**Table of mean nearest-neighbour distance and band gap for crystals that contain oxygen**

This table holds calculated mean nearest-neighbour distance and band gap for 7 crystals that contain oxygen. The method was PBE, run in CP2K.

| crystal | structure | mean nearest-neighbour distance (Å) | band gap (eV) |
|---|---|---|---|
| Mg2SiH2O5 | Imm2 | 1.48 | 4.1 |
| Si3PbO8 | Cmmm | 1.83 | 1.4 |
| HfTiO4 | Pmn2_1 | 1.90 | 3.4 |
| TiGeO4 | Pmmm | 1.93 | 1.2 |
| InFe2BiO6 | R3 | 2.03 | 0.9 |
| BaSrWMoO6 | P4/mmm | 2.17 | 0.0 |
| HfNbPb2O6 | P4/mmm | 2.22 | 0.0 |

Where the band gap is larger, the mean nearest-neighbour distance is mostly smaller. HfTiO4 is an exception. Its band gap is larger than that of Si3PbO8, 3.4 eV against 1.4 eV. Yet its mean nearest-neighbour distance is larger, 1.90 Å against 1.83 Å.

PBE usually gives band gaps below the measured values. Calculations of this kind do not show whether all these crystals can be made. Some exist only on paper.